**Calculated change in volume per atom and distance to the site's neighbours for manganese-doped crystals**

The table below lists the change in volume per atom and distance to the site's neighbours of 13 manganese-doped crystals, calculated with PBEsol in the unnamed plane-wave code.

```
crystal     crystal structure                      defect  change in volume (%)  mean distance to neighbours (Å)
Li2ScInO4               I-4m2  Mn-doped, cell of 32 atoms                   2.3                           2.1564
ZnSe                 wurtzite  Mn-doped, cell of 36 atoms                   0.4                           2.4777
Mg2PN3                 Cmc2_1  Mn-doped, cell of 48 atoms                   0.1                           2.0995
AlPt                    P2_13  Mn-doped, cell of 32 atoms                   0.1                           2.6495
FeCo3Ni3Ge               P4mm  Mn-doped, cell of 32 atoms                  -0.2                           2.4623
BaCr2As2               I4/mmm  Mn-doped, cell of 25 atoms                  -0.4                           2.4027
Ge                   P4_32_12  Mn-doped, cell of 48 atoms                  -0.6                           2.4450
TiRu                CsCl type  Mn-doped, cell of 32 atoms                  -0.6                           2.5986
TiNbRu2                P4/mmm  Mn-doped, cell of 32 atoms                  -0.6                           2.6163
Al2Pt            antifluorite  Mn-doped, cell of 24 atoms                  -0.8                           2.4698
CdSe                 wurtzite  Mn-doped, cell of 36 atoms                  -0.9                           2.5049
Ti2Rh                  I4/mmm  Mn-doped, cell of 27 atoms                  -0.9                           2.8516
WO3                    P6/mmm  Mn-doped, cell of 24 atoms                  -2.6                           1.8310
```

At the top of the range for change in volume per atom was Mn-doped Li2ScInO4 with 2.3 %. At the bottom was Mn-doped WO3 with -2.6 %. The change in volume per atom did not follow the distance to the site's neighbours in any clear way here.